Results for aluminium-doped crystals that contain oxygen: change in volume per atom and maximum gap near the Fermi level

The table lists change in volume per atom and maximum gap near the Fermi level for 12 aluminium-doped crystals that contain oxygen. All values were calculated with LDA in VASP 6.6.1.

```
crystal    crystal structure                      defect  change in volume (%)  max. gap near the Fermi level (eV)
Si2CO6                    C2  Al-doped, cell of 36 atoms                 6.152                                5.89
SiO2                P4_2/mnm  Al-doped, cell of 24 atoms                 1.675                                5.69
SiGeO4               P-42_1m  Al-doped, cell of 24 atoms                -0.477                                3.66
MgZnCd2O4               P3m1  Al-doped, cell of 32 atoms                -2.449                                0.21
La2Si3O9              P6_3/m  Al-doped, cell of 28 atoms                -0.405                                4.45
SnSiO4                    Pc  Al-doped, cell of 24 atoms                -1.463                                1.47
Si3SnO8                 Cmmm  Al-doped, cell of 24 atoms                 1.696                                3.65
ZnCdSn2O6                 R3  Al-doped, cell of 40 atoms                -1.681                                1.27
LuScO3                  P3m1  Al-doped, cell of 30 atoms                -0.190                                3.74
Mg2ZnO3                 P3m1  Al-doped, cell of 36 atoms                 0.187                                1.67
GeO2                P4_2/mnm  Al-doped, cell of 24 atoms                -0.219                                2.28
ZrSnO4                  Cmmm  Al-doped, cell of 24 atoms                -2.752                                2.35
```

Crystals with a larger change in volume per atom mostly have a larger maximum gap near the Fermi level too. One exception is Al-doped Mg2ZnO3 against Al-doped SiGeO4. Al-doped Mg2ZnO3 has the larger change in volume per atom (0.187 % against -0.477 %), but its maximum gap near the Fermi level is smaller: 1.67 eV against 3.66 eV. Al-doped Si2CO6 has the largest change in volume per atom in the table, 6.152 %. Al-doped ZrSnO4 has the smallest change in volume per atom, -2.752 %.